Aluminium-doped crystals with their computed density of states near the Fermi level and maximum atomic spin moment

Here you will find 7 aluminium-doped crystals with their density of states near the Fermi level and maximum atomic spin moment, each value calculated using PBE as implemented in GPAW.

| crystal | crystal structure | defect | DOS within 0.4 eV of the Fermi level (states/eV per atom) | max. spin moment of an atom (μB) |
|---|---|---|---|---|
| GaRu3 | P6_3/mmc | Al-doped, cell of 24 atoms | 1.31 | 0.2 |
| Co | fcc | Al-doped, cell of 27 atoms | 1.11 | 1.7 |
| NiMoSi | half-Heusler | Al-doped, cell of 24 atoms | 0.98 | 1.1 |
| FeSn | P6/mmm | Al-doped, cell of 36 atoms | 0.72 | 2.0 |
| Fe9Co7 | Pm-3m | Al-doped, cell of 32 atoms | 0.65 | 2.8 |
| VGe3 | Pm-3n | Al-doped, cell of 32 atoms | 0.61 | 1.5 |
| Fe2SiO4 | spinel | Al-doped, cell of 28 atoms | 0.35 | 3.6 |

There is a general tendency for a higher density of states near the Fermi level to go with a smaller maximum atomic spin moment. Do not expect it to hold for every pair. A case that breaks the pattern is Al-doped FeSn. Its density of states near the Fermi level of 0.72 states/eV per atom is higher than the 0.61 states/eV per atom of Al-doped VGe3, and yet its maximum atomic spin moment, at 2.0 μB, is larger than the 1.5 μB of Al-doped VGe3. The highest density of states near the Fermi level in the table belongs to Al-doped GaRu3, at 1.31 states/eV per atom. At the other end, Al-doped Fe2SiO4 has the lowest density of states near the Fermi level, at 0.35 states/eV per atom.